Results for films with (010) faces: work function, density of states near the Fermi level, mean nearest-neighbour distance and surface energy

For 8 films with (010) faces, we calculated the work function, density of states near the Fermi level, mean nearest-neighbour distance and surface energy with PBE, using Quantum ESPRESSO. The results are collected in the table.

| crystal | crystal structure | film | work function (eV) | DOS within 0.2 eV of the Fermi level (states/eV per atom) | mean nearest-neighbour distance (Å) | surface energy (J/m²) |
|---|---|---|---|---|---|---|
| HgPd2Pt(010) | C2/m | 5.8 Å | 4.84 | 1.3 | 2.73 | 1.258 |
| WMo3N2(010) | Imm2 | 8.5 Å | 4.00 | 0.6 | 2.08 | 2.004 |
| FeCo(010) | P2_1/m | 16.0 Å | 4.82 | 0.9 | 2.41 | 2.318 |
| ZrTiN2(010) | Pmmn | 8.9 Å | 2.43 | 0.4 | 2.13 | 1.277 |
| CaSb2(010) | P2_1/m | 6.4 Å | 3.99 | 0.9 | 3.09 | 0.648 |
| NbV(010) | Cmmm | 18.6 Å | 4.52 | 1.5 | 2.66 | 2.077 |
| PtIrGe2(010) | Pmc2_1 | 12.5 Å | 4.79 | 0.2 | 2.46 | 1.597 |
| LiBC5(010) | Amm2 | 3.8 Å | 5.68 | 0.2 | 1.46 | 3.491 |

If you compare the surface energy and the mean nearest-neighbour distance column, you will see that a higher surface energy mostly goes with a smaller mean nearest-neighbour distance. One exception is NbV(010), whose surface energy of 2.077 J/m² is higher than the 1.277 J/m² of ZrTiN2(010), whilst its mean nearest-neighbour distance, 2.66 Å, is larger than 2.13 Å. The surface energy ranges from 0.648 J/m² for CaSb2(010) to 3.491 J/m² for LiBC5(010).